The workflow computed bulk modulus and formation energy for 10 crystals of three elements. It used r2SCAN as the method and the unnamed code as the program. The results are collected in the following table.

| crystal | bulk modulus (GPa) | formation energy (eV/atom) |
|---|---|---|
| ScSbO4 (I-4) | 8 | -2.1921 |
| HgZnTe2 (R3m) | 44 | -0.3595 |
| Si2Ge3Sn (I-4m2) | 73 | 0.0625 |
| Al10WMo (P312) | 137 | -0.2256 |
| Al2CoCu (Heusler) | 166 | -0.3332 |
| Nb3GeO8 (P4/mmm) | 180 | -2.3129 |
| VRuSi (half-Heusler) | 197 | -0.3052 |
| VMoSi4 (Cmme) | 202 | -0.4301 |
| Ta3WC2 (P3m1) | 286 | -0.5645 |
| W3P2C (R32) | 288 | -0.1605 |

Of all crystals in the table, W3P2C has the highest bulk modulus, with 288 GPa. ScSbO4 has the lowest, with 8 GPa. The bulk modulus does not follow the formation energy in any clear way here. Consider the 3 crystals that contain tungsten. Their bulk modulus averages 237 GPa. The remaining crystals average 124 GPa.